**Calculated bulk modulus, elastic constant C11 and maximum zone-centre phonon frequency without LO shift of crystals that contain aluminium**

For 8 crystals that contain aluminium we calculated the bulk modulus, elastic constant C11 and maximum zone-centre phonon frequency without LO shift with PET-MAD-S 1.6+D3(BJ), running UPET, and the results are summarised below.

```
crystal           bulk modulus (GPa)  C11 (GPa)  max. phonon at Γ, no LO shift (cm⁻¹)
AlIn4Sb5 (R3m)                    46      79.90                                312.62
InAlSb2 (P-4m2)                   48      82.98                                312.76
AlGaInAs3 (P3m1)                  64     114.66                                369.77
Al2InAs3 (I-4m2)                  66     119.16                                380.66
Al2InP3 (I-4m2)                   77     139.46                                438.59
Al8As5P3 (R3m)                    74     139.55                                465.63
Al2BAsP2 (I-4m2)                  97     176.46                                652.57
AlN (wurtzite)                   199     385.36                                740.78
```

Crystals with a higher bulk modulus tend to have a higher maximum zone-centre phonon frequency without LO shift as well. Compare Al2InP3 and Al8As5P3: 77 GPa against 74 GPa for the bulk modulus, but 438.59 cm⁻¹ against 465.63 cm⁻¹ for the maximum zone-centre phonon frequency without LO shift, so the maximum zone-centre phonon frequency without LO shift of Al2InP3 is lower despite its higher bulk modulus. The bulk modulus ranges from 46 GPa for AlIn4Sb5 to 199 GPa for AlN.